Each row gives the calculated mean nearest-neighbour distance, maximum zone-centre phonon frequency without LO shift, formation energy and minimum optical phonon frequency of one of 14 crystals of space group I4_1/amd (MACE-MPA-0, MACE 0.3.16).

```
crystal  mean nearest-neighbour distance (Å)  max. phonon at Γ, no LO shift (cm⁻¹)  formation energy (eV/atom)  min. optical phonon at Γ (cm⁻¹)
AuO2                                    2.07                                 450.8                        0.13                            118.2
TiV                                     2.69                                 157.5                        0.11                           -137.5
Li4PbN2                                 2.06                                 751.4                       -0.16                            -81.7
CoPdSi4                                 2.36                                 362.6                       -0.33                             92.0
CoRuSi4                                 2.35                                 382.9                       -0.37                             15.0
CoPtSi4                                 2.37                                 365.3                       -0.45                             86.7
ScAlAs2                                 2.60                                 270.4                       -0.70                             21.0
TaB2                                    2.00                                 727.4                       -0.71                            155.9
Cu2PbO2                                 1.98                                 574.0                       -0.76                           -166.8
SrAg2O2                                 2.18                                 514.2                       -1.26                             12.6
NdCuO2                                  2.33                                 478.9                       -2.14                           -115.1
CaZnO2                                  2.11                                 470.5                       -2.24                           -125.7
NaNdO2                                  2.41                                 366.2                       -2.79                             81.4
NaLuO2                                  2.24                                 427.8                       -3.01                             94.9
```

The mean nearest-neighbour distance ranges from 1.98 Å for Cu2PbO2 to 2.69 Å for TiV. Where the mean nearest-neighbour distance is larger, the maximum zone-centre phonon frequency without LO shift tends to be lower. The trend fails for Li4PbN2 against Cu2PbO2. With the larger mean nearest-neighbour distance (2.06 Å against 1.98 Å), Li4PbN2 has the higher maximum zone-centre phonon frequency without LO shift (751.4 cm⁻¹ against 574.0 cm⁻¹). SrAg2O2 and AuO2 form one more exception, as SrAg2O2 has the larger mean nearest-neighbour distance of the two (2.18 Å and 2.07 Å) but a higher maximum zone-centre phonon frequency without LO shift (514.2 cm⁻¹ and 450.8 cm⁻¹). AuO2 and Li4PbN2 almost match in mean nearest-neighbour distance (2.07 Å against 2.06 Å). Their maximum zone-centre phonon frequencies without LO shift, 450.8 cm⁻¹ and 751.4 cm⁻¹, do not. Imaginary phonon frequencies appear in the table with a negative sign. Where they occur, the structure is not stable in this form.